Memo on linear thermal expansion coefficient at 300 K, transverse speed of sound and lattice parameter a of crystals of space group Pm-3n

The linear thermal expansion coefficient at 300 K, transverse speed of sound and lattice parameter a of 10 crystals of space group Pm-3n are tabulated below. I obtained them from calculations with PET-OMAD-S, carried out in UPET 0.3.1.

\begin{tabular}{lrrr}
\hline
crystal & linear thermal expansion at 300 K (×10⁻⁶/K) & transverse speed of sound (km/s) & a (Å) \\
\hline
AlMo3 & 6.1 & 3.9 & 4.92 \\
Mo3Ge & 6.4 & 3.5 & 4.91 \\
GaMo3 & 6.5 & 3.5 & 4.91 \\
Nb3Rh & 7.4 & 2.8 & 5.11 \\
V3Sb & 8.7 & 3.3 & 4.87 \\
Zr3Au & 9.1 & 2.5 & 5.45 \\
Ti3Pt & 9.3 & 2.9 & 4.98 \\
Zr3Hg & 9.6 & 2.4 & 5.52 \\
Zr3Sn & 11.2 & 2.1 & 5.56 \\
Ti3Sb & 11.6 & 2.4 & 5.15 \\
\hline
\end{tabular}

In general, a higher transverse speed of sound goes with a smaller lattice parameter a in this set, with some exceptions. Not every crystal fits. Compared with V3Sb, AlMo3 has a higher transverse speed of sound (3.9 km/s versus 3.3 km/s) but a larger lattice parameter a (4.92 Å versus 4.87 Å). I find the largest lattice parameter a for Zr3Sn, 5.56 Å, and the smallest lattice parameter a for V3Sb, 4.87 Å.